**Electron mean free path at 300 K, minimum optical phonon frequency and mean nearest-neighbour distance across crystals of three elements**

The following table gives electron mean free path at 300 K, minimum optical phonon frequency and mean nearest-neighbour distance for 11 crystals of three elements. The values were obtained from PBEsol calculations performed with the unnamed code.

```
crystal     structure  electron mean free path at 300 K (nm)  min. optical phonon at Γ (cm⁻¹)  mean nearest-neighbour distance (Å)
TiV2C            Cmcm                                   3.62                           186.29                               2.2018
AgRhRu2          P3m1                                   4.92                            64.27                               2.6284
AlCuAg   half-Heusler                                  12.31                           174.14                               2.5249
Ti2SnC       P6_3/mmc                                  10.64                            70.74                               2.3248
NbCu2Ir        P4/mmm                                   2.47                           126.21                               2.6203
AuSnSb         Pmn2_1                                   8.76                            44.27                               2.7164
TiGaRu2        P4/mmm                                   8.49                           122.95                               2.6085
In2Ni6C         Fm-3m                                   6.33                            93.78                               2.0599
SrNiGe3          I4mm                                   9.18                           110.82                               2.5232
NbWMo2         P4/mmm                                  20.01                           150.48                               2.7420
Cu6RhIr         P-6m2                                   6.13                            67.45                               2.5562
```

Among the crystals listed, NbWMo2 has the longest electron mean free path at 300 K (20.01 nm) and NbCu2Ir the shortest (2.47 nm). The mean nearest-neighbour distance and the electron mean free path at 300 K of these crystals do not appear to be related in any systematic way. Although their mean nearest-neighbour distance is almost equal, at 2.7164 Å for AuSnSb and 2.7420 Å for NbWMo2, the two differ markedly in electron mean free path at 300 K: 8.76 nm against 20.01 nm.